**Computed distance to the site's neighbours and change in volume per atom of point defects in crystals that contain gold**

I computed distance to the site's neighbours and change in volume per atom for 9 point defects in crystals that contain gold with PET-OMat-S, using UPET 0.3.1. The results are in the table.

| crystal | crystal structure | defect | mean distance to neighbours (Å) | change in volume (%) |
|---|---|---|---|---|
| CuAu3Sn4 | P-3m1 | In-doped, cell of 32 atoms | 2.866 | -0.31 |
| In7Au4Sn | P-43m | Mg-doped, cell of 24 atoms | 2.838 | -0.76 |
| LaAu | Cmcm | Zr-doped, cell of 24 atoms | 3.018 | -2.42 |
| Al2Au | antifluorite | Pt-doped, cell of 24 atoms | 2.559 | -0.49 |
| In5Ni2AuPd2 | Pm | 10% Mg | 2.932 | -0.78 |
| Au2PbP2 | Cmcm | S-doped, cell of 30 atoms | 2.398 | 0.75 |
| Au2P3 | C2/m | Cd-doped, cell of 30 atoms | 2.515 | 1.15 |
| LaAu2Si2 | I4/mmm | Ag-doped, cell of 25 atoms | 2.628 | 0.00 |
| Au | Cmcm | 3.12% Ag, +0.8% biaxial strain in the (11-20) plane | 2.941 | 0.06 |

Where the change in volume per atom is larger, the distance to the site's neighbours is mostly smaller. Au with 3.12% Ag and Mg-doped In7Au4Sn go against this. Au with 3.12% Ag has the larger change in volume per atom (0.06 % against -0.76 %), yet its distance to the site's neighbours is larger: 2.941 Å against 2.838 Å. Of all entries, Zr-doped LaAu has the largest distance to the site's neighbours (3.018 Å) and S-doped Au2PbP2 the smallest (2.398 Å).